The minimum direct gaps in this table belong to 16 crystals of two elements and result from calculations with WC in GPAW 26.7.0. You start from structures that were already relaxed with PBE. Unlike the other columns, the mean atomic mass comes from the chemical formula, not from a calculation.

| crystal | structure | mean atomic mass (u) | minimum direct gap (eV) |
|---|---|---|---|
| Pb2O3 | P2_1/c | 92.48 | 1.107 |
| CoSb3 | Im-3 | 106.05 | 0.159 |
| TiO2 | rutile | 26.62 | 1.715 |
| SiO2 | P6_222 | 20.03 | 5.956 |
| SnS2 | Fd-3m | 60.94 | 1.168 |
| Al2O3 | C2/m | 20.39 | 4.651 |
| Si11Sn | Cm | 35.64 | 0.277 |
| PbS | rock salt | 119.63 | 0.415 |
| SiC | P6_3mc | 20.05 | 3.260 |
| BP | zinc blende | 20.89 | 3.440 |
| Si4Sn | Cm | 46.21 | 0.434 |
| Ga2Se3 | Cc | 75.27 | 0.942 |
| ZnTe | zinc blende | 96.49 | 0.997 |
| GaN | zinc blende | 41.87 | 1.592 |
| SnO2 | Pbcn | 50.24 | 0.904 |
| Si3N4 | P6_3/m | 20.04 | 4.332 |

Sort the table by minimum direct gap, and the mean atomic mass mostly decreases along it. Pb2O3 does not fit this tendency: its minimum direct gap is larger than that of Si11Sn (1.107 eV against 0.277 eV), yet its mean atomic mass is higher, 92.48 u against 35.64 u. If you average the minimum direct gap over the 4 crystals that contain tin, you get 0.696 eV. For the remaining crystals you get 2.381 eV. Of all entries, SiO2 shows the largest minimum direct gap (5.956 eV) and CoSb3 the smallest (0.159 eV).